This table gives band gap and formation energy for 10 crystals of space group Cm. They were computed in GPAW at the PBEsol level. The mean atomic mass is taken from the formula rather than from the calculations.

| crystal | band gap (eV) | mean atomic mass (u) | formation energy (eV/atom) |
|---|---|---|---|
| Zr2Hf3C4N | 0.000 | 78.00 | −1.2006 |
| Zn2CuO3 | 0.000 | 40.38 | −1.0702 |
| Mg3Cd3SeS5 | 1.799 | 54.12 | −1.0021 |
| TaV3P4 | 0.000 | 57.21 | −0.9245 |
| Al3As2P | 1.299 | 43.63 | −0.4759 |
| MnZnSe2 | 0.970 | 69.56 | −0.4523 |
| Cd5HgTe5S | 0.292 | 119.39 | −0.3646 |
| Al2GaSb3 | 0.621 | 81.49 | −0.1262 |
| Si5SnC2 | 0.000 | 35.39 | 0.2019 |
| Hf2SiC3 | 0.000 | 70.18 | 0.2595 |

Although their mean atomic masses are close (69.56 u for MnZnSe2, 70.18 u for Hf2SiC3), the band gap of MnZnSe2 is 0.970 eV and that of Hf2SiC3 is 0.000 eV. Within this table, the band gap does not follow the mean atomic mass in any clear way. The 3 crystals that contain carbon have a mean band gap of 0.000 eV, the others one of 0.712 eV.